### Crystals of space group P-3m1: density, volume per atom and formation energy

For 9 crystals of space group P-3m1, the density, volume per atom and formation energy listed here come from calculations with r2SCAN, carried out in VASP. One column stands apart: the mean atomic mass is read off the formula, not obtained from the calculations.

| crystal | density (g/cm³) | volume per atom (Å³) | formation energy (eV/atom) | mean atomic mass (u) |
|---|---|---|---|---|
| Ca2MgO3 | 3.429 | 12.31 | −3.0904 | 25.4 |
| Mg2ZnS3 | 3.405 | 17.09 | −1.3351 | 35.0 |
| Zr2P2S | 4.668 | 19.67 | −1.0848 | 55.3 |
| HgPt2S3 | 9.755 | 19.49 | −0.4476 | 114.5 |
| Lu2YCd3 | 8.630 | 24.89 | −0.3699 | 129.3 |
| Ag8O3F | 8.943 | 14.39 | −0.2802 | 77.5 |
| LuY | 7.000 | 31.30 | 0.0097 | 131.9 |
| Cu5AgSn6 | 8.127 | 19.37 | 0.0264 | 94.8 |
| Co5AuSn6 | 9.262 | 17.99 | 0.0269 | 100.3 |

Of all the crystals listed, LuY has the largest volume per atom, namely 31.30 Å³, and Ca2MgO3 the smallest, namely 12.31 Å³. As a rule, crystals with a larger volume per atom here also have a higher mean atomic mass, though the pattern is not without exceptions. The trend does not always hold. Zr2P2S has a larger volume per atom than Co5AuSn6 (19.67 Å³ against 17.99 Å³), yet its mean atomic mass is lower: 55.3 u compared with 100.3 u. Although Zr2P2S and HgPt2S3 share almost the same volume per atom, namely 19.67 Å³ and 19.49 Å³, they differ markedly in mean atomic mass, with 55.3 u and 114.5 u.